We take 14 crystals of space group Pm and compare their volume per atom and density, calculated with PBEsol using VASP. No calculation is needed for the mean atomic mass, since the formula fixes it.

| crystal | volume per atom (Å³) | mean atomic mass (u) | density (g/cm³) |
|---|---|---|---|
| Ta4NbMo3C4 | 13.1 | 96 | 12.16 |
| CoPt3Si2Ge2 | 14.6 | 106 | 12.03 |
| FeCoNiPd | 11.8 | 70 | 9.85 |
| Co2NiPd3Si3 | 12.4 | 64 | 8.62 |
| Fe2NiPdB4 | 8.3 | 40 | 8.02 |
| Ni7PtSi6Ge2 | 12.6 | 57 | 7.60 |
| AlGa7Sb2N6 | 15.2 | 53 | 5.77 |
| Sb4P3I3 | 28.9 | 96 | 5.53 |
| In6SbAsP4 | 27.3 | 84 | 5.12 |
| BaSrAl2As2 | 27.0 | 71 | 4.40 |
| Sc3AlGa4As8 | 24.8 | 65 | 4.36 |
| Cs2Mg2I3Cl3 | 34.7 | 80 | 3.83 |
| Na5In3O4 | 19.0 | 44 | 3.82 |
| Si3SnC4 | 17.1 | 31 | 3.05 |

Cs2Mg2I3Cl3 has the largest volume per atom in the table, 34.7 Å³, while Fe2NiPdB4 has the smallest, 8.3 Å³. As the volume per atom goes up, the density mostly goes down. Take Sb4P3I3 and Si3SnC4: the volume per atom is larger for Sb4P3I3 (28.9 Å³ against 17.1 Å³), but the density is higher (5.53 g/cm³ against 3.05 g/cm³). Take the ratio that defines density, mean atomic mass over volume per atom. Sb4P3I3 has the larger volume, but its mean atomic mass is 96 u, against 31 u for Si3SnC4. That is why Sb4P3I3 comes out as the denser crystal. Averaged over the 4 crystals that contain nickel, the volume per atom is 11.3 Å³, against 22.2 Å³ for the rest.